Calculated values of maximum zone-centre phonon frequency without LO shift and elastic constant C44 are given below for 9 crystals that contain ruthenium. All were obtained with SevenNet-0 using SevenNet.

```
crystal,"max. phonon at Γ, no LO shift (cm⁻¹)",C44 (GPa)
AlRuBi2O6 (P4/mmm),663.98,31.18
ScRuBi2O6 (R3),586.35,43.06
ZrPtRuSi2 (I-4m2),495.33,4.81
CoRuSi4 (P4/mmm),343.97,37.08
Ni3RuSi4 (R3),340.22,33.92
Ti2Al3IrRu4 (P4mm),338.15,68.39
NiIrRuSi6 (I4mm),332.67,22.29
TaCo2Ru (P4/mmm),198.13,78.50
ZrRu (CsCl type),74.67,29.91
```

For these crystals, the maximum zone-centre phonon frequency without LO shift cannot be judged from the elastic constant C44, as no clear trend is seen. The highest maximum zone-centre phonon frequency without LO shift in the table is found for AlRuBi2O6 (663.98 cm⁻¹), the lowest for ZrRu (74.67 cm⁻¹).